Computed lattice parameter c, density and volume per atom for a set of crystals with the rutile structure

For 10 crystals with the rutile structure, the lattice parameter c, density and volume per atom were calculated with PET-MAD-S 1.6 in UPET 0.3.1. The results follow. The column of mean atomic mass derives from composition alone.

| crystal | mean atomic mass (u) | c (Å) | density (g/cm³) | volume per atom (Å³) |
|---|---|---|---|---|
| PbCl2 | 92.7 | 4.423 | 4.6 | 33.7 |
| RuS2 | 55.1 | 3.548 | 5.3 | 17.4 |
| CaF2 | 26.0 | 3.574 | 2.7 | 15.9 |
| CaH2 | 14.0 | 3.672 | 1.5 | 15.7 |
| PbO2 | 79.7 | 3.397 | 9.3 | 14.2 |
| SnO2 | 50.2 | 3.206 | 6.9 | 12.1 |
| OsO2 | 74.1 | 3.171 | 11.6 | 10.6 |
| RuO2 | 44.4 | 3.110 | 7.1 | 10.4 |
| GeO2 | 34.9 | 2.870 | 6.2 | 9.3 |
| SiO2 | 20.0 | 2.667 | 4.3 | 7.8 |

Crystals with a larger volume per atom tend to have a larger lattice parameter c as well. The trend does not hold for RuS2 against CaH2. Although RuS2 has a larger volume per atom, 17.4 Å³ compared with 15.7 Å³, its lattice parameter c of 3.548 Å is smaller than the 3.672 Å of CaH2. In the series SiO2 7.8 Å³, GeO2 9.3 Å³, SnO2 12.1 Å³, PbO2 14.2 Å³, only one element changes, moving down its group, and the volume per atom increases each time.